# Crystals of two elements: density, volume per atom and minimum direct gap

In this exercise we look at 9 crystals of two elements. Their density, volume per atom and minimum direct gap were calculated with MS2, using VASP, and are listed in the table.

<table>
<tr><th>crystal</th><th>structure</th><th>density (g/cm³)</th><th>volume per atom (Å³)</th><th>minimum direct gap (eV)</th></tr>
<tr><td>SnO2</td><td>fluorite</td><td>7.721</td><td>10.8</td><td>2.0</td></tr>
<tr><td>FeSi</td><td>P2_13</td><td>6.537</td><td>10.7</td><td>0.7</td></tr>
<tr><td>AlSb</td><td>zinc blende</td><td>4.196</td><td>29.4</td><td>2.2</td></tr>
<tr><td>SiGe</td><td>zinc blende</td><td>3.903</td><td>21.4</td><td>2.5</td></tr>
<tr><td>Si3Sn</td><td>P-4m2</td><td>3.614</td><td>23.3</td><td>0.9</td></tr>
<tr><td>Si3N4</td><td>I-43d</td><td>3.494</td><td>9.5</td><td>4.7</td></tr>
<tr><td>CaO</td><td>rock salt</td><td>3.329</td><td>14.0</td><td>4.4</td></tr>
<tr><td>BeO</td><td>wurtzite</td><td>3.043</td><td>6.8</td><td>8.2</td></tr>
<tr><td>Li3N</td><td>P6_3/mmc</td><td>1.768</td><td>8.2</td><td>2.5</td></tr>
</table>

SnO2 has the highest density in the table, 7.721 g/cm³, and Li3N the lowest, 1.768 g/cm³. In most cases, a crystal with a higher density has a smaller minimum direct gap. Si3N4 goes against this tendency. Its density is higher than that of Li3N (3.494 g/cm³ against 1.768 g/cm³), yet its minimum direct gap, 4.7 eV, is larger than the 2.5 eV of Li3N.